Here, 11 crystals of three elements are listed with their Poisson's ratio, elastic constant C33 and band gap. Each value was computed with PW91 in SIESTA.

```
crystal  structure  Poisson's ratio  C33 (GPa)  band gap (eV)
YSc2N3      I4/mmm            0.194        341           0.00
KMgAs       P4/nmm            0.221         38           1.15
KMgP        P4/nmm            0.226         44           1.69
GaH2F       P4/mmm            0.242        259           0.00
GaAlSb2       P3m1            0.250        102           0.17
TlBiTe2       R-3m            0.258         36           0.46
LiNbO3         R-3            0.293        121           3.82
Cd2SeS         R3m            0.361         84           0.70
YGaN2        P-4m2            0.365        157           0.38
KBaI3       P4/mbm            0.379         37           3.48
Hg2SeS         R3m            0.386         81           0.00
```

There is no obvious pattern linking the Poisson's ratio to the elastic constant C33 in these data. Among these crystals, the Poisson's ratio is highest for Hg2SeS, with 0.386. It is lowest for YSc2N3, with 0.194.